The table lists the formation energy and mean nearest-neighbour distance of 9 crystals of space group Pm that contain carbon, calculated with PBEsol in VASP. Mean atomic masses are taken from the chemical formula rather than from the calculations.

```
crystal       formation energy (eV/atom)  mean atomic mass (u)  mean nearest-neighbour distance (Å)
In3Tl5C6                            1.34                102.74                                 2.26
Si5Ge5SnC                           0.22                 52.86                                 2.26
HfTa2WMo2C6                        -0.36                 82.35                                 2.16
Si5Ge4SnC2                          0.24                 47.81                                 2.16
Ta4NbMo3C4                         -0.46                 96.05                                 2.13
ZrSi5Ge3C3                          0.19                 40.46                                 2.05
Si7Ge3PbC5                          0.25                 42.61                                 2.04
ZrSi7Ge3C5                          0.07                 35.36                                 2.00
K2La2SiC3O12                       -2.29                 30.61                                 1.60
```

There is a broad tendency for the mean nearest-neighbour distance and the mean atomic mass to rise together, with some exceptions. Si5Ge5SnC does not follow this pattern: its mean nearest-neighbour distance is larger than that of Ta4NbMo3C4 (2.26 Å against 2.13 Å), yet its mean atomic mass is lower (52.86 u against 96.05 u).